**Computed values of band gaps across crystals of three elements**

For 8 crystals of three elements, the band gaps were calculated with PBE0@PBE using GPAW. The results are collected in the following table. Prior to these calculations, all structures were relaxed with rVV10. The mean atomic mass is obtained from the composition and does not depend on the calculations.

```
crystal,mean atomic mass (u),band gap (eV)
MgSnO2 (P4mm),43.75,3.2
ZnSnO2 (P4mm),54.02,3.0
Bi4Se3S3 (Pm),116.90,2.3
CdSnO2 (P4mm),65.78,2.1
Ge7SnSe8 (Cm),78.68,2.0
ZrPtS4 (C2/m),69.09,1.7
ZrSn3Se8 (P-3m1),89.93,1.6
W2Te3Se (P-3m1),138.24,1.6
```

As a rule, the crystals whose mean atomic mass is higher are those whose band gap is smaller. The tendency is not without exceptions. Not every pair follows the trend, however. Bi4Se3S3 has a higher mean atomic mass than ZrPtS4, with 116.90 u compared with 69.09 u, but its band gap of 2.3 eV is larger than the 1.7 eV of ZrPtS4. The mean band gap is 2.8 eV for the 3 crystals that contain oxygen and 1.8 eV for all other crystals in the table.